## Single layers that contain selenium: ionisation energy, band gap and electron affinity

For 9 single layers that contain selenium, the ionisation energy, band gap and electron affinity were calculated with WC in GPAW, and the results are collected below. The geometries were taken from an earlier relaxation with PBE, a method different from the one used here.

```
crystal     ionisation energy (eV)  band gap (eV)  electron affinity (eV)
MnPtSe4                        5.3            0.3                   5.073
MoSe2                          5.4            1.4                   3.943
MnPtSe2S2                      5.6            0.4                   5.244
Hf2TiSe2S4                     5.8            0.3                   5.471
Zr2TiSe2S4                     5.8            0.3                   5.498
HfSeS                          5.8            0.5                   5.280
Hf2TiSeS5                      6.0            0.4                   5.607
SnSeS                          6.1            0.8                   5.294
ZrHf2SeS5                      6.2            0.9                   5.303
```

Crystals with a higher ionisation energy tend to have a larger electron affinity as well. SnSeS and Zr2TiSe2S4 provide a counterexample. The ionisation energy of SnSeS is higher (6.1 eV against 5.8 eV), but the electron affinity of SnSeS is smaller (5.294 eV against 5.498 eV). Averaged over the 4 crystals that contain hafnium, the ionisation energy comes to 6.0 eV. For the remaining crystals the mean is 5.6 eV.